# Table of formation energy and mean nearest-neighbour distance: crystals that contain niobium

This page collects calculated values of formation energy and mean nearest-neighbour distance for 18 crystals that contain niobium. All calculations were carried out in SevenNet 0.13.0 with SevenNet-l3i5.

| crystal | structure | formation energy (eV/atom) | mean nearest-neighbour distance (Å) |
|---|---|---|---|
| SrCaTiNbO6 | Pmmm | -2.909 | 2.1527 |
| Nb3Te4 | P6_3/m | -0.473 | 2.8188 |
| Sr2NbRuO6 | C2/m | -2.364 | 2.1298 |
| Nb2O5 | Pmmn | -2.534 | 1.8815 |
| Nb2WCN2 | Ima2 | -0.584 | 2.2137 |
| ZrNbMo2 | P2/m | 0.019 | 2.7588 |
| Ta2NbMoS8 | Pmmm | -0.745 | 2.4336 |
| LiNbO2 | P-3m1 | -1.880 | 2.0753 |
| NbZn3 | Cu3Au type | -0.174 | 2.7920 |
| TiNbCo4 | F-43m | -0.277 | 2.4950 |
| NbN | rock salt | -0.897 | 2.2264 |
| HfNbCN | P3m1 | -1.105 | 2.2559 |
| Sr2NbBiO6 | P4/mmm | -2.217 | 2.2552 |
| TiNb3Ru5W | Pm | -0.267 | 2.6260 |
| TaNbH2O6 | R-3 | -1.906 | 1.5647 |
| Nb2O5 | Cmmm | -2.511 | 1.9608 |
| Nb2WCN2 | Cm | -0.586 | 2.1955 |
| NbVW2 | Cm | -0.052 | 2.6949 |

- Among the crystals listed, ZrNbMo2 has the highest formation energy, at 0.019 eV/atom, while SrCaTiNbO6 has the lowest, at -2.909 eV/atom.
- Crystals with a higher formation energy tend to have a larger mean nearest-neighbour distance as well, although the trend is not without exceptions.
- One departure concerns TaNbH2O6 and SrCaTiNbO6. The formation energy is -1.906 eV/atom for TaNbH2O6 and -2.909 eV/atom for SrCaTiNbO6, while the mean nearest-neighbour distance is 1.5647 Å and 2.1527 Å respectively, so the mean nearest-neighbour distance of TaNbH2O6 is smaller despite the higher formation energy.
- Although their formation energies are almost equal, at -1.880 eV/atom and -1.906 eV/atom, LiNbO2 and TaNbH2O6 differ markedly in mean nearest-neighbour distance: 2.0753 Å against 1.5647 Å.